### Elemental crystals: calculated volume per atom and Young's modulus

This table summarises the volume per atom and Young's modulus of 14 elemental crystals. Each value comes from a PBE calculation run in GPAW.

\begin{tabular}{lrrr}
\hline
crystal & structure & volume per atom (Å³) & Young's modulus (GPa) \\
\hline
Pb & diamond & 43.5 & 23.96 \\
Ca & P6\_3/mmc & 42.4 & 21.41 \\
Na & I4/mmm & 37.0 & 7.25 \\
Te & P3\_221 & 34.7 & 37.01 \\
Te & Pmma & 32.6 & 24.27 \\
Sb & R-3m & 31.7 & 57.34 \\
Sn & fcc & 27.9 & 15.52 \\
Mg & hcp & 22.8 & 47.90 \\
Hf & hcp & 22.6 & 142.40 \\
Hf & P6/mmm & 22.4 & 155.63 \\
Li & fcc & 20.3 & 14.93 \\
Ti & P6/mmm & 17.1 & 158.99 \\
Ir & hcp & 14.5 & 386.91 \\
Fe & I4/mmm & 10.9 & 295.39 \\
\hline
\end{tabular}

The Young's modulus ranges from 7.25 GPa for Na to 386.91 GPa for Ir. Crystals with a larger volume per atom generally have a lower Young's modulus, although the trend is not without exceptions. The tendency does not hold for Te (P3_221) and Li. The volume per atom is 34.7 Å³ for Te (P3_221) and 20.3 Å³ for Li, while the Young's modulus is 37.01 GPa and 14.93 GPa respectively, so the Young's modulus of Te (P3_221) is higher.